Below are 16 crystals of space group I4/mmm. Their elastic constant C44 and minimum optical phonon frequency come from MACE-MPA-0 calculations carried out in MACE.

\begin{tabular}{lrr}
\hline
crystal & C44 (GPa) & min. optical phonon at Γ (cm⁻¹) \\
\hline
Sc2Al2As3N & 41.2 & -78 \\
V7Co & 45.8 & 141 \\
Ti3Nb2N5 & 80.8 & 72 \\
Ce2CuO4 & 33.7 & 67 \\
Hf4TaC5 & 208.8 & 98 \\
Sc4Sb2O & 3.4 & 68 \\
AlCu5Hg2 & 51.6 & -47 \\
Cd5Se4O & 22.8 & -147 \\
Ti2NbN3 & 91.4 & 98 \\
Sr2Mg3As2O2 & 43.6 & 87 \\
Hf2TaC3 & 212.5 & 129 \\
Y2PdO4 & 15.9 & -119 \\
SnPb6Se7 & 13.4 & -58 \\
Fe2Ni3 & 113.9 & 110 \\
Ti3Mo2N5 & 56.4 & -106 \\
Zr3Hf2N5 & 102.3 & 73 \\
\hline
\end{tabular}

A higher elastic constant C44 tends to go with a higher minimum optical phonon frequency in this table. Ti3Mo2N5 and Sc4Sb2O go against this tendency: Ti3Mo2N5 has the higher elastic constant C44 (56.4 GPa against 3.4 GPa), yet its minimum optical phonon frequency, -106 cm⁻¹, is lower than that of Sc4Sb2O, 68 cm⁻¹. The minimum optical phonon frequency ranges from -147 cm⁻¹ for Cd5Se4O to 141 cm⁻¹ for V7Co. When a phonon frequency is listed as negative, the frequency is in fact imaginary. This indicates that the structure, in this form, is not stable.